Table of distance to the site's neighbours, substitution energy and change in volume per atom for zinc-doped crystals that contain gold

The table below lists the distance to the site's neighbours, substitution energy and change in volume per atom of 6 zinc-doped crystals that contain gold, all calculated with PET-MAD-S 1.6 in UPET 0.3.1.

```
crystal,crystal structure,defect,mean distance to neighbours (Å),substitution energy (eV),change in volume (%)
TiAu,P4/nmm,"Zn-doped, cell of 32 atoms",2.969,0.59,-0.5
CsAu,CsCl type,"Zn-doped, cell of 32 atoms",3.826,1.10,0.7
Ti3Au,Pm-3n,"Zn-doped, cell of 32 atoms",2.834,1.08,-0.4
AuSn,NiAs type,"Zn-doped, cell of 32 atoms",2.836,0.20,-0.3
CuAuSn2,R3,"Zn-doped, cell of 24 atoms",2.754,0.33,-0.8
Al5AuW2,P4/mmm,"Zn-doped, cell of 32 atoms",2.724,-1.36,-1.0
```

- On the whole, the substitution energy goes up with the distance to the site's neighbours: where the distance to the site's neighbours is larger, the substitution energy tends to be higher too.
- Zn-doped TiAu and Zn-doped Ti3Au go against this. Although Zn-doped TiAu has the larger distance to the site's neighbours of the two, 2.969 Å against 2.834 Å, its substitution energy is lower, 0.59 eV against 1.08 eV.
- Of the crystals in the table, Zn-doped CsAu has the highest substitution energy, at 1.10 eV, and Zn-doped Al5AuW2 has the lowest substitution energy, at -1.36 eV.

Throughout, the defects carry no charge, and the atoms added or removed are exchanged with the pure elements.